We calculate the density of states near the Fermi level and defect formation energy of 6 strontium vacancies with r2SCAN, running GPAW 26.7.0, and collect the results in this table.

```
crystal	crystal structure	defect	DOS within 0.4 eV of the Fermi level (states/eV per atom)	defect formation energy (eV)
SrCuP	P6_3/mmc	Sr vacancy, cell of 23 atoms	0.21	3.6
SrAlGe	P-6m2	Sr vacancy, cell of 23 atoms	0.28	2.6
SrAg2Si2	I4/mmm	Sr vacancy, cell of 24 atoms	0.35	4.0
SrN2	I4/mmm	Sr vacancy, cell of 23 atoms	0.51	1.1
SrPtAs	P6_3/mmc	Sr vacancy, cell of 23 atoms	0.61	4.5
SrCa	P4/mmm	Sr vacancy, cell of 31 atoms	1.19	1.2
```

The table's highest density of states near the Fermi level belongs to the Sr vacancy in SrCa (1.19 states/eV per atom), its lowest to the Sr vacancy in SrCuP (0.21 states/eV per atom). The defect formation energy and the density of states near the Fermi level show no clear relation in this table. The data set treats every defect as neutral and takes the pure elements as the source and sink of exchanged atoms.